For 8 crystals with the wurtzite structure, the effective electron mass, lattice parameter a and effective hole mass were computed at the AM05 level with SIESTA. The values are given in the table.

```
crystal	electron mass (mₑ)	a (Å)	hole mass (mₑ)
BN	0.409	2.55	0.7
SiC	0.355	3.09	0.7
AlP	0.323	3.88	0.5
AlN	0.301	3.12	0.6
GaP	0.172	3.86	0.2
GaN	0.164	3.19	0.4
AlSb	0.153	4.37	0.2
InP	0.054	4.18	0.1
```

The data showed a general tendency for the lattice parameter a to be smaller where the effective hole mass was larger. The tendency did not hold for AlP compared with GaP: with a larger effective hole mass (0.5 mₑ against 0.2 mₑ), AlP had a larger lattice parameter a, 3.88 Å against 3.86 Å. The lattice parameter a increased monotonically down the group in the series BN 2.55 Å, AlN 3.12 Å, GaN 3.19 Å. Among these crystals, the lattice parameter a was largest for AlSb, with 4.37 Å, and smallest for BN, with 2.55 Å.